We calculate the band gap, ionisation energy and electron affinity of 9 single layers. We use vdW-DF-cx and run the calculations in SIESTA 5.4.2. The table below shows the results. All structures are first relaxed with r2SCAN+D3(BJ). Only then do we compute the values.

```
crystal,band gap (eV),ionisation energy (eV),electron affinity (eV)
HfSn2SeS5,0.742,6.441,5.700
Zr3Hf2S10,1.143,6.377,5.234
Hf4Se3S5,0.900,6.087,5.186
Hf2Se3S,0.740,5.881,5.141
ZrHf2Se2S4,0.897,6.014,5.117
In6Se5S,1.688,6.066,4.378
BiSb5Te9,0.762,5.072,4.309
GaSe,2.210,5.717,3.507
AlTe,1.952,4.940,2.988
```

Crystals with a higher ionisation energy mostly have a larger electron affinity as well. An exception is In6Se5S against Hf2Se3S. Its ionisation energy is higher (6.066 eV against 5.881 eV), yet its electron affinity is smaller (4.378 eV against 5.141 eV). The ionisation energy of HfSn2SeS5 is 6.441 eV. This is the highest value here. The lowest value belongs to AlTe, at 4.940 eV.